Worked example: volume per atom and elastic constant C33 of crystals of space group R-3m that contain phosphorus

The table below lists the volume per atom and elastic constant C33 of 17 crystals of space group R-3m that contain phosphorus, all calculated with MACE-MPA-0 in MACE 0.3.16.

```
crystal,volume per atom (Å³),C33 (GPa)
Sc5PN4,12.7,314.6
Al6P2C3,14.4,297.0
Zr5P3C2,16.0,260.0
AuPO2,13.4,241.7
Ca2MgP2O8,11.4,240.4
LaCuPO,17.5,200.8
Hf5P4C,16.5,190.4
LiPO2,9.7,172.3
Al2AsP,17.2,140.3
Ga2AsP,17.8,115.9
Ce2AsP,25.4,106.3
In2AsP,22.2,100.3
BaAu4P2,21.6,97.7
SrAg4P2,20.2,90.8
Li4HgP2,19.2,80.2
Cd2PI,26.2,74.4
In2SbP,25.0,69.8
```

The elastic constant C33 and the volume per atom tend to move in opposite directions in this table, although not without exception. Compared with LiPO2, Zr5P3C2 has the higher elastic constant C33 (260.0 GPa against 172.3 GPa), yet its volume per atom of 16.0 Å³ is larger than the 9.7 Å³ of LiPO2.